The following table reports the shear modulus, mean nearest-neighbour distance and bulk modulus of 13 crystals of space group R3m. All values were computed at the MACE-MPA-0 level with MACE.

| crystal | shear modulus (GPa) | mean nearest-neighbour distance (Å) | bulk modulus (GPa) |
|---|---|---|---|
| TaNbMnCr3 | 65 | 2.5761 | 216.6 |
| ZrNbSiN | 46 | 2.3452 | 123.3 |
| Li4In2CoAu | 26 | 2.6958 | 52.2 |
| Ni2PdPt | 74 | 2.5400 | 201.9 |
| CaHfO2 | 18 | 2.1165 | 71.1 |
| NbGaC2 | 35 | 2.0465 | 101.6 |
| TaSi7C8 | 119 | 1.9165 | 206.1 |
| Ga5As4P | 36 | 2.4517 | 68.8 |
| Ga2In3AsN4 | 41 | 2.1393 | 96.6 |
| Si5Ge9 | 43 | 2.4198 | 75.7 |
| Mg3GaInO6 | 50 | 1.9941 | 129.7 |
| ScSbO3 | 36 | 2.0454 | 83.9 |
| InFeCo4NiSb | 40 | 2.5265 | 170.5 |

Crystals with a higher bulk modulus tend to have a higher shear modulus as well. An exception is NbGaC2: its bulk modulus (101.6 GPa) is higher than that of Si5Ge9 (75.7 GPa), yet its shear modulus (35 GPa) is lower than that of Si5Ge9 (43 GPa). For the 3 crystals that contain silicon, the mean shear modulus amounts to 69 GPa. The remaining crystals average 42 GPa.